# Computed maximum zone-centre phonon frequency without LO shift, bulk modulus and minimum optical phonon frequency for a set of crystals of four elements

The table lists the maximum zone-centre phonon frequency without LO shift, bulk modulus and minimum optical phonon frequency of 18 crystals of four elements, all calculated with PET-MAD-S 1.6 in UPET.

| crystal | structure | max. phonon at Γ, no LO shift (cm⁻¹) | bulk modulus (GPa) | min. optical phonon at Γ (cm⁻¹) |
|---|---|---|---|---|
| CuAgHgI4 | P222 | 140.1 | 18.24 | 23.6 |
| AgAuPd6Sn4 | P-3m1 | 170.6 | 116.98 | 27.3 |
| NaCaLaBr6 | P312 | 180.1 | 23.52 | 40.4 |
| Cs2LiGaI6 | P4/mmm | 209.2 | 14.33 | -100.2 |
| GaIn3Sb2As2 | Pmm2 | 229.5 | 49.80 | 42.8 |
| MgZn3HgTe5 | R3m | 285.5 | 42.18 | 21.9 |
| Zn2Hg4Te3S3 | P3m1 | 302.9 | 47.73 | 15.1 |
| TiZnCu2Se4 | I-42m | 306.3 | 67.56 | 63.0 |
| Al3GaIn2Sb6 | Cm | 314.4 | 47.92 | 38.1 |
| Al4Ga2Sb5As | Cm | 342.6 | 52.59 | 48.4 |
| Al3GaSb3As | Cm | 344.0 | 53.86 | 50.1 |
| VWMoSi6 | Fmm2 | 453.5 | 191.39 | 153.6 |
| HfNbMo2N4 | P2/m | 557.8 | 277.52 | -185.8 |
| GaAg2BS4 | I-4 | 582.8 | 73.44 | 32.4 |
| Al2InBAs4 | R3m | 623.8 | 71.11 | 45.6 |
| Y3Sc2GaN6 | Cm | 636.8 | 160.44 | 72.1 |
| ScAl2GaN4 | P3m1 | 804.5 | 180.77 | 97.5 |
| TaSi8SnC10 | R3m | 919.9 | 200.19 | 53.0 |

- Crystals with a higher maximum zone-centre phonon frequency without LO shift mostly have a higher bulk modulus as well.
- Compare Al3GaIn2Sb6 with AgAuPd6Sn4: a higher maximum zone-centre phonon frequency without LO shift for Al3GaIn2Sb6 (314.4 cm⁻¹ against 170.6 cm⁻¹) comes with a lower bulk modulus (47.92 GPa against 116.98 GPa).
- Among the 3 crystals that contain nitrogen, the mean bulk modulus is 206.24 GPa. The other crystals give a mean of 71.39 GPa.

A negative value in the frequency column is an imaginary frequency by convention. It indicates that this form of the structure is not stable. A calculated result does not mean that the crystal can be made. Some of these crystals are so far only on paper.